### Calculated formation energy, effective hole mass and mean nearest-neighbour distance of crystals of space group Pmm2

Using CP2K at the PBEsol level, I obtained the formation energy, effective hole mass and mean nearest-neighbour distance for 13 crystals of space group Pmm2, as tabulated below. Unlike the other columns, the mean atomic mass requires no calculation and is derived from the formula alone.

| crystal | formation energy (eV/atom) | mean atomic mass (u) | hole mass (mₑ) | mean nearest-neighbour distance (Å) |
|---|---|---|---|---|
| B4SbAsP2 | -0.03 | 38 | 0.268 | 2.035 |
| Al2In2SbAsP2 | -0.26 | 68 | 0.134 | 2.504 |
| Al3InSbAsP2 | -0.33 | 57 | 0.216 | 2.470 |
| Al4SbAsP2 | -0.40 | 46 | 0.354 | 2.451 |
| Zr2PdPtSiGe | -0.95 | 97 | 0.502 | 2.627 |
| Hf2PdPtSiGe | -0.97 | 127 | 0.436 | 2.613 |
| Sc3AlIn2N6 | -1.16 | 40 | 0.510 | 2.208 |
| CsSnIBrCl | -1.35 | 99 | 0.314 | 3.085 |
| TiSnPb2O6 | -1.86 | 68 | 0.521 | 2.037 |
| ZrHf2SnO8 | -3.07 | 58 | 1.319 | 2.051 |
| BaHf2PbO6 | -3.12 | 80 | 0.649 | 2.197 |
| Ca2ZrTiO6 | -3.22 | 32 | 1.625 | 2.005 |
| BaSrZrTiO6 | -3.28 | 46 | 1.302 | 2.148 |

Of all entries, Ca2ZrTiO6 has the largest effective hole mass (1.625 mₑ) and Al2In2SbAsP2 the smallest (0.134 mₑ). Crystals with a higher formation energy tend to have a smaller effective hole mass. An exception: Zr2PdPtSiGe has a higher formation energy than CsSnIBrCl (-0.95 eV/atom against -1.35 eV/atom), yet its effective hole mass of 0.502 mₑ is larger than the 0.314 mₑ of CsSnIBrCl. The mean effective hole mass is 1.187 mₑ for the 4 crystals that contain zirconium and 0.378 mₑ for those that do not.